For 10 crystals that contain selenium, minimum optical phonon frequency and maximum zone-centre phonon frequency without LO shift were calculated with SIESTA at the PBEsol level, and the results are collected below. As for the mean atomic mass, it is given by the formula rather than computed.

| crystal | structure | mean atomic mass (u) | min. optical phonon at Γ (cm⁻¹) | max. phonon at Γ, no LO shift (cm⁻¹) |
|---|---|---|---|---|
| Re2MoSeO12 | P4mm | 46.21 | -212.4 | 1021.79 |
| ZnCdSeS | Pmm2 | 72.21 | 52.8 | 294.08 |
| Cd2SeS | P-4m2 | 83.96 | 44.2 | 270.47 |
| Cd2SeS | P3m1 | 83.96 | 35.0 | 268.88 |
| ZnCdSe2 | P-4m2 | 83.93 | 28.6 | 231.46 |
| FeSe | NiAs type | 67.41 | 120.5 | 222.08 |
| ScInTe2Se | P2/m | 98.79 | -49.9 | 209.73 |
| Pb2SeS | Pmmn | 131.36 | 37.0 | 191.11 |
| CdHgTeSe | R3m | 129.89 | 22.6 | 168.90 |
| Pb2TeSe | P4/mmm | 155.24 | -26.6 | 97.06 |

For maximum zone-centre phonon frequency without LO shift, the range runs from 97.06 cm⁻¹ for Pb2TeSe up to 1021.79 cm⁻¹ for Re2MoSeO12. As a rule, a higher maximum zone-centre phonon frequency without LO shift goes along with a lower mean atomic mass in this table. Against this trend, Cd2SeS (P-4m2) has a higher maximum zone-centre phonon frequency without LO shift than FeSe (270.47 cm⁻¹ and 222.08 cm⁻¹), but its mean atomic mass of 83.96 u is higher than the 67.41 u of FeSe.

As a reminder for reading the phonon table: a negative entry marks an imaginary frequency, which shows that the structure is not stable in this form.